A look at the maximum shift of a host atom and outward shift of the neighbours of point defects in crystals that contain aluminium

Here are 14 point defects in crystals that contain aluminium, each with its maximum shift of a host atom and outward shift of the neighbours. None of these numbers is measured. They come from PET-OMat-S calculations that I ran in UPET.

```
crystal      crystal structure                                             defect  max. shift of a host atom (Å)  mean outward shift of neighbours (Å)
AlGa4InN6                   Cm         Ga vacancy (site 4 of 4), cell of 35 atoms                          0.283                                 0.206
AlGaIn2N4                   Pm  Al-on-In antisite (site 2 of 2), cell of 32 atoms                          0.240                                −0.216
AlGa4P5                     Cm          P vacancy (site 4 of 5), cell of 29 atoms                          0.210                                −0.138
AlGa2As3                  Imm2                       Ga vacancy, cell of 29 atoms                          0.203                                −0.191
AlGa3In4N8                  Cm          N vacancy (site 2 of 8), cell of 31 atoms                          0.176                                −0.123
AlInCu2O4                P-3m1                In-on-Al antisite, cell of 32 atoms                          0.168                                 0.162
Al7As5P2                   R3m         Al vacancy (site 4 of 7), cell of 55 atoms                          0.163                                −0.077
Al2Ga3InP6                  R3   Ga-on-P antisite (site 3 of 4), cell of 24 atoms                          0.156                                 0.100
GaAlP2                   P-4m2                 Ga-on-P antisite, cell of 32 atoms                          0.131                                 0.114
Al6Sb3As2P                P3m1  Al-on-Sb antisite (site 1 of 3), cell of 48 atoms                          0.097                                −0.052
La2MgZn3Al4              P-4m2  Mg-on-Al antisite (site 2 of 3), cell of 30 atoms                          0.067                                 0.064
GaAlN2                      Cm          N vacancy (site 4 of 6), cell of 35 atoms                          0.046                                 0.017
Al2Ni3Cu3                P-4m2  Cu-on-Ni antisite (site 1 of 3), cell of 32 atoms                          0.044                                 0.013
AlGa2N3                   P3m1          N vacancy (site 4 of 6), cell of 47 atoms                          0.025                                 0.015
```

I looked for a link between the maximum shift of a host atom and the outward shift of the neighbours in these crystals and did not find a clear one. If I sort the table by outward shift of the neighbours, the Ga vacancy in AlGa4InN6 comes out on top at 0.206 Å and the Al-on-In antisite in AlGaIn2N4 at the bottom at −0.216 Å. The 3 crystals that contain arsenic average −0.107 Å in outward shift of the neighbours. The remaining ones average 0.019 Å.